SIESTA was used to calculate the electron affinity and band gap of 7 films with (11-20) faces with PBEsol, and the results were entered in the table.

| crystal | crystal structure | film | electron affinity (eV) | band gap (eV) |
|---|---|---|---|---|
| SiGeSn2(11-20) | R3m | 6.4 Å, H-capped | 3.6 | 1.094 |
| Cs2PtC2(11-20) | P-3m1 | 11.5 Å | 0.7 | 1.123 |
| GeSn(11-20) | P3m1 | 8.6 Å, H-capped | 3.8 | 0.594 |
| GeSn4Te5(11-20) | R-3m | 8.8 Å | 4.0 | 0.415 |
| GePb2C(11-20) | R3m | 4.0 Å | 3.9 | 0.479 |
| SiSn(11-20) | wurtzite | 8.5 Å, H-capped | 3.2 | 1.533 |
| InAlSb2(11-20) | R3m | 8.9 Å | 3.8 | 0.813 |

The band gap ranged from 0.415 eV for GeSn4Te5(11-20) to 1.533 eV for SiSn(11-20). Crystals with a larger electron affinity tended to have a smaller band gap. An exception was SiSn(11-20): its electron affinity of 3.2 eV was larger than the 0.7 eV of Cs2PtC2(11-20), yet its band gap, 1.533 eV, was larger than that of Cs2PtC2(11-20), 1.123 eV.